### Calculated ionisation energy, band gap and electron affinity of films that contain tellurium

This table lists 8 films that contain tellurium together with their ionisation energy, band gap and electron affinity, each computed with HSE06@PBE as implemented in GPAW 26.7.0. Structural relaxation was carried out beforehand at the PBEsol level.

\begin{tabular}{lrrrrr}
\hline
crystal & crystal structure & film & ionisation energy (eV) & band gap (eV) & electron affinity (eV) \\
\hline
Y2TeO6(10-11) & R-3 & 19.5 Å & 7.33 & 4.73 & 2.61 \\
K4TeC4S3N4(010) & – & 13 Å, Te at the surface & 6.09 & 4.62 & 1.47 \\
Na2Te(311) & antifluorite & 8.7 Å & 4.40 & 2.04 & 2.36 \\
Ge3Te2S(010) & Cm & 4.0 Å & 4.90 & 1.16 & 3.74 \\
Pb2Bi2Te5(010) & Cm & 12.7 Å & 5.12 & 1.37 & 3.75 \\
Bi3SbTe3S3(010) & Cm & 4.2 Å & 5.59 & 2.40 & 3.19 \\
HgTe(10-10) & P3\_121 & 6.5 Å & 5.12 & 1.05 & 4.07 \\
GaAgTe2(110) & I-42d & 4.4 Å & 6.02 & 2.56 & 3.46 \\
\hline
\end{tabular}

The band gap is largest for Y2TeO6(10-11), at 4.73 eV, and smallest for HgTe(10-10), at 1.05 eV. In broad terms, the ionisation energy tends to be higher where the band gap is larger. One exception is Na2Te(311) relative to HgTe(10-10). The band gap is 2.04 eV for Na2Te(311) and 1.05 eV for HgTe(10-10), but the ionisation energy of Na2Te(311), 4.40 eV, is lower than the 5.12 eV of HgTe(10-10).